## The band gap on the k-point mesh, formation energy and volume per atom of crystals that contain barium

For this report I calculated the band gap on the k-point mesh, formation energy and volume per atom of 12 crystals that contain barium, using PBE+U in VASP, and the results are gathered in the table below. Zero stands for any gap under 0.1 eV.

\begin{tabular}{lrrrr}
\hline
crystal & structure & gap on the k-point mesh (eV) & formation energy (eV/atom) & volume per atom (Å³) \\
\hline
BaCoGe2O6 & C2/c & 2.41 & -2.25 & 13.82 \\
BaYMn2O6 & C2/m & 0.00 & -2.72 & 12.07 \\
Ba2La2Ni4O11 & Cmmm & 0.00 & -2.22 & 12.83 \\
Ba2ScMn3O8 & P4/mmm & 0.00 & -2.64 & 12.83 \\
Ba2DyCoO5 & P2\_1 & 1.74 & -2.87 & 16.92 \\
Ba2CaMn3O9 & Cmm2 & 0.00 & -2.40 & 12.61 \\
Ba2GaCoF9 & P2\_1 & 3.48 & -3.42 & 15.17 \\
BaCoNiF6 & Cc & 3.57 & -2.99 & 15.78 \\
BaNa2V4O12 & P4/mmm & 2.80 & -2.44 & 19.79 \\
BaMnP2O8 & P-3m1 & 0.99 & -2.70 & 14.23 \\
Ba2NiSeO6 & Fm-3m & 0.00 & -2.04 & 12.94 \\
BaFe2F8 & I422 & 2.84 & -2.92 & 16.27 \\
\hline
\end{tabular}

If the table is split into the 9 crystals that contain oxygen and the remainder, the mean band gap on the k-point mesh is 0.88 eV for the first group and 3.30 eV for the second. The data suggest that the volume per atom tends to increase with the band gap on the k-point mesh, even if not every crystal follows this.

Ba2GaCoF9 and Ba2DyCoO5 are a case where the tendency fails, since Ba2GaCoF9 has the larger band gap on the k-point mesh (3.48 eV compared with 1.74 eV) but a volume per atom that is smaller (15.17 Å³ compared with 16.92 Å³). Another case that does not fit is BaCoNiF6 against BaNa2V4O12. Although BaCoNiF6 has the larger band gap on the k-point mesh, at 3.57 eV rather than 2.80 eV, its volume per atom of 15.78 Å³ is smaller than the 19.79 Å³ calculated for BaNa2V4O12.